The table contains 13 crystals that contain hafnium together with their bulk modulus, Young's modulus and mean nearest-neighbour distance, which were calculated with MACE-MPA-0+D3(BJ) in MACE.

```
crystal	structure	bulk modulus (GPa)	Young's modulus (GPa)	mean nearest-neighbour distance (Å)
Zr3Hf3SN6O2	Cm	188.57	188.80	2.1645
HfSi2GeO8	P-1	253.48	373.94	1.8129
HfSeS	P3m1	35.92	60.96	2.5738
BaHfP2O8	P-3m1	68.49	97.83	1.6996
HfGe2SnO8	I-4	208.02	208.27	1.8449
Zr2Hf3Se7S3	P3m1	32.28	58.13	2.6311
HfSiC2	P6_3mc	168.12	54.38	1.9732
ZrHfBr8	P2	11.28	17.64	2.5454
HfPtS4	P2/m	49.61	59.86	2.4438
HfGe5N4O6	Cm	153.85	180.33	1.9331
Hf3Si3N8	C2	174.57	145.11	1.7962
ZrHfTi2S8	Pm	81.05	92.83	2.4840
Sr3HfSnO7	I4mm	137.54	196.78	2.1776
```

I found that a higher bulk modulus usually went together with a smaller mean nearest-neighbour distance. An exception to this was Zr3Hf3SN6O2: its bulk modulus (188.57 GPa) was higher than that of BaHfP2O8 (68.49 GPa), but its mean nearest-neighbour distance (2.1645 Å) was larger than that of BaHfP2O8 (1.6996 Å). Of all the crystals in the table, Zr2Hf3Se7S3 had the largest mean nearest-neighbour distance (2.6311 Å), and BaHfP2O8 had the smallest mean nearest-neighbour distance (1.6996 Å).

Calculations like these said nothing about whether the crystals can all be made. Some of them have never been more than paper structures.